Table of band gap and effective hole mass for crystals of space group I-4

This entry records band gap and effective hole mass of 6 crystals of space group I-4. The values were calculated with MS2, using VASP. Relaxation of the structures had been done with PBEsol, ahead of the calculations listed here.

\begin{tabular}{lrr}
\hline
crystal & band gap (eV) & hole mass (mₑ) \\
\hline
LiIn2CuSe4 & 0.8 & 0.3 \\
MgAg2SiTe4 & 1.2 & 0.3 \\
Si4GeC5 & 1.8 & 0.5 \\
Si4SnC5 & 1.9 & 0.5 \\
MgAg2SiS4 & 2.2 & 1.2 \\
Si4PbC5 & 2.2 & 1.4 \\
\hline
\end{tabular}

A tendency showed between effective hole mass and band gap: the two mostly rose together.

Calculations of this kind do not show whether all of these crystals can be made, and some of them exist only on paper.